Below are 10 crystals of three elements with their elastic constant C13, formation energy and elastic constant C11, as calculated in UPET with PET-MAD-S 1.6. Keep in mind that the mean atomic mass is worked out from the formula alone.

| crystal | C13 (GPa) | mean atomic mass (u) | formation energy (eV/atom) | C11 (GPa) |
|---|---|---|---|---|
| TlPt5Pb (P4/mmm) | 127.6 | 198.1 | -0.04 | 185 |
| ScTaP2 (P6_3/mmc) | 101.0 | 72.0 | -1.20 | 229 |
| Sc3InN4 (R-3m) | 88.1 | 38.2 | -1.65 | 403 |
| CaBe2N2 (P-3m1) | 71.9 | 17.2 | -1.20 | 307 |
| LaB5C (P4mm) | 66.0 | 29.3 | -0.42 | 378 |
| GaB2P3 (P3m1) | 56.5 | 30.7 | -0.28 | 248 |
| Ga3AlAs4 (P-4m2) | 46.4 | 67.0 | -0.49 | 126 |
| GaIn2As3 (I-4m2) | 44.5 | 87.4 | -0.38 | 102 |
| BeGeAs2 (R3m) | 26.4 | 57.9 | -0.19 | 143 |
| TaSF2 (P4/mmm) | 23.6 | 62.8 | -2.21 | 255 |

On the whole, the elastic constant C11 and the mean atomic mass move in opposite directions: a higher elastic constant C11 tends to come with a lower mean atomic mass. The trend breaks for TlPt5Pb and Ga3AlAs4. TlPt5Pb has an elastic constant C11 of 185 GPa and Ga3AlAs4 one of 126 GPa, yet the mean atomic mass is 198.1 u for TlPt5Pb and 67.0 u for Ga3AlAs4, so higher for TlPt5Pb. The same happens with ScTaP2 and BeGeAs2. Of the two, ScTaP2 has the higher elastic constant C11 (229 GPa vs. 143 GPa), while its mean atomic mass (72.0 u) is higher than that of BeGeAs2 (57.9 u). Sc3InN4 comes out with the highest elastic constant C11, at 403 GPa, while GaIn2As3 has the lowest elastic constant C11, at 102 GPa.